Calculated here with PBE in the unnamed code: minimum direct gap and electronic permittivity of 9 crystals of space group P3m1, one row per crystal.

| crystal | minimum direct gap (eV) | electronic relative permittivity |
|---|---|---|
| CsTlSnF6 | 5.0 | 2.302 |
| Al2BN3 | 4.1 | 4.813 |
| Al3Ga5N8 | 2.3 | 5.382 |
| Mg4Te3Se | 2.0 | 5.353 |
| Mg3Te2Se | 1.8 | 5.306 |
| TlAuSnF6 | 1.8 | 3.277 |
| Mg2Zn4Se5S | 1.5 | 6.072 |
| MgCdSeS | 1.4 | 5.452 |
| MgCdSe2 | 1.3 | 5.843 |

On the whole, minimum direct gap and electronic permittivity move in opposite directions. Where the minimum direct gap is larger, the electronic permittivity is mostly lower. Compared with TlAuSnF6, Al3Ga5N8 has a larger minimum direct gap, 2.3 eV against 1.8 eV, and nevertheless a higher electronic permittivity, 5.382 against 3.277. The highest electronic permittivity in the table belongs to Mg2Zn4Se5S (6.072), the lowest electronic permittivity to CsTlSnF6 (2.302). Among the 5 crystals that contain selenium, the mean electronic permittivity comes to 5.605, while the others have a mean of 3.943.